The table lists the minimum direct gap and mean nearest-neighbour distance of 10 films with (100) faces. The values were calculated with PBEsol in VASP.

```
crystal          crystal structure                    film  minimum direct gap (eV)  mean nearest-neighbour distance (Å)
NaMgSb(100)                 P4/nmm                  11.5 Å                      0.8                                 2.92
AlGa4Sb5(100)                 Imm2                   8.7 Å                      0.6                                 2.64
Ga3In3As5P(100)                  –  12 Å, P at the surface                      0.9                                 2.45
In5AsP2N2(100)               I-4m2                   3.9 Å                      0.3                                 2.25
ZnCl2(100)                  Pna2_1                   9.6 Å                      3.3                                 2.20
LiSbBr2F2(100)              Pmn2_1                   3.9 Å                      3.0                                 2.15
InBAsP(100)                 Pmn2_1                   7.4 Å                      1.2                                 2.11
SrLaGaO4(100)                 I4mm                   3.8 Å                      3.0                                 2.10
Sr2HfTiO6(100)                I4/m                   5.6 Å                      3.6                                 2.00
MgAs2O6(100)              P4_2/mnm                   6.7 Å                      2.1                                 1.80
```

Of the crystals in the table, NaMgSb(100) has the largest mean nearest-neighbour distance, at 2.92 Å. MgAs2O6(100) has the smallest, at 1.80 Å. The mean nearest-neighbour distance and the minimum direct gap tend to move in opposite directions. A larger mean nearest-neighbour distance usually goes with a smaller minimum direct gap. The tendency does not hold for ZnCl2(100) and MgAs2O6(100). The mean nearest-neighbour distance of ZnCl2(100) is larger: 2.20 Å against 1.80 Å. But its minimum direct gap is larger: 3.3 eV against 2.1 eV. An additional exception involves NaMgSb(100) and In5AsP2N2(100). NaMgSb(100) has a larger mean nearest-neighbour distance, with 2.92 Å against 2.25 Å for In5AsP2N2(100). Its minimum direct gap of 0.8 eV is nevertheless larger than the 0.3 eV of In5AsP2N2(100). With a mean nearest-neighbour distance of 2.11 Å, InBAsP(100) is close to SrLaGaO4(100) at 2.10 Å. Yet the minimum direct gap of InBAsP(100) is 1.2 eV, against 3.0 eV for SrLaGaO4(100).